### Table of mean nearest-neighbour distance, minimum optical phonon frequency and Debye temperature for crystals of space group R-3c

The following table covers 10 crystals of space group R-3c. The mean nearest-neighbour distance, minimum optical phonon frequency and Debye temperature given there were calculated in MACE with MACE-MPA-0.

| crystal | mean nearest-neighbour distance (Å) | min. optical phonon at Γ (cm⁻¹) | elastic Debye temperature (K) |
|---|---|---|---|
| AlBO3 | 1.50 | 283.6 | 997 |
| Ni2O3 | 1.94 | 154.6 | 545 |
| CrMo2N3 | 2.11 | 106.6 | 705 |
| NbCu5 | 2.60 | 59.4 | 303 |
| Cu5W | 2.58 | 58.4 | 315 |
| In2S3 | 2.58 | 57.5 | 257 |
| Cs6I4O | 3.28 | 16.3 | 102 |
| ScGaO3 | 1.88 | −74.6 | 553 |
| ScInO3 | 2.08 | −151.6 | 425 |
| LuScO3 | 2.03 | −238.2 | 413 |

- The largest mean nearest-neighbour distance belongs to Cs6I4O (3.28 Å), and the smallest mean nearest-neighbour distance to AlBO3 (1.50 Å).
- Crystals with a higher Debye temperature tend, on the whole, to have a smaller mean nearest-neighbour distance.
- This does not hold for CrMo2N3 and Ni2O3. The Debye temperature of CrMo2N3 is higher, at 705 K against 545 K, but its mean nearest-neighbour distance is larger, at 2.11 Å against 1.94 Å.

For the phonon frequencies in the table, a minus sign marks an imaginary frequency. A structure with such a frequency is not stable as it stands.